For 7 crystals that contain tellurium, the bulk modulus and formation energy were calculated in VASP at the N12 level and are listed below.

```
crystal      structure  bulk modulus (GPa)  formation energy (eV/atom)
LiIn3P2Te2       P-4m2                  41                     −0.3328
In3AuP2Te2       P-4m2                  57                     −0.1469
AlAuTe2          I-42d                  54                     −0.1881
MgHgTe2          I-42d                  36                     −0.3895
In3AgP2Te2       P-4m2                  53                     −0.1726
Ag2HgSnTe3S         Cc                  41                     −0.1218
BeCu3Te4         P-43m                  58                     −0.0327
```

By and large, formation energy increases along with bulk modulus across these crystals. Compare AlAuTe2 with Ag2HgSnTe3S. The bulk modulus of AlAuTe2 is higher (54 GPa against 41 GPa), yet its formation energy (−0.1881 eV/atom) is lower than that of Ag2HgSnTe3S (−0.1218 eV/atom). The highest formation energy in the table belongs to BeCu3Te4 (−0.0327 eV/atom), the lowest to MgHgTe2 (−0.3895 eV/atom).